The calculated density and band gap of a set of crystals of 5 elements

Using PBEsol in the unnamed plane-wave code, we calculated the density and band gap of 8 crystals of 5 elements, and the results are collected in the table below. The mean atomic mass is given by the formula of each crystal, not by the calculations.

```
crystal,structure,density (g/cm³),band gap (eV),mean atomic mass (u)
Na2Ag2Sb4Se7S,Cm,5.87,0.000,83
CdCu2SiSe2S2,Fmm2,5.03,0.731,61
CoPdIrRuSi8,Pmm2,6.53,0.000,57
Sc4Al2GaInN8,P2/m,5.25,0.799,33
ScIn4SbAs5N,P3m1,5.23,0.000,85
GaCd2AgSe2S2,Fmm2,5.31,0.633,78
ZrSiGeSnO8,P-1,5.84,2.384,37
AlGaInSb2P,C222_1,4.90,0.173,81
```

Among the 3 crystals that contain antimony, the mean band gap comes to 0.058 eV, whereas the other crystals average 0.909 eV. A larger band gap tends to go with a lower mean atomic mass in this table. The comparison of GaCd2AgSe2S2 with CoPdIrRuSi8 goes against the trend. With 0.633 eV to 0.000 eV, GaCd2AgSe2S2 has the larger band gap, but with 78 u to 57 u, its mean atomic mass is the higher of the two.